This table covers 11 crystals that contain aluminium. The columns give elastic constant C33 and elastic constant C44, calculated with MACE-MPA-0 using MACE.

```
crystal            C33 (GPa)  C44 (GPa)
NbAlN (P31m)          285.45         69
LaSc2AlO6 (R32)       177.29         38
ZnAl4Ni (I422)        194.26         36
Al2PtRh (P4/mmm)      243.85         83
Al7GaAu4 (R3m)        169.39         37
AlSb2P3 (P-6m2)        69.69         11
VAlC2 (P3m1)          187.40         62
AlFeO3 (R3c)          300.42         81
AlAgPbTe4 (I-4)        31.59          9
Al4BiAs3O12 (R3m)     147.54          6
Mn2AlGaGe2 (P4mm)     233.89         49
```

AlFeO3 has the highest elastic constant C33 in the table, at 300.42 GPa. AlAgPbTe4 has the lowest, at 31.59 GPa. As a tendency, a higher elastic constant C33 goes with a higher elastic constant C44. The tendency does not hold for ZnAl4Ni and LaSc2AlO6. ZnAl4Ni has a higher elastic constant C33 (194.26 GPa vs. 177.29 GPa). Its elastic constant C44 is nonetheless lower (36 GPa vs. 38 GPa).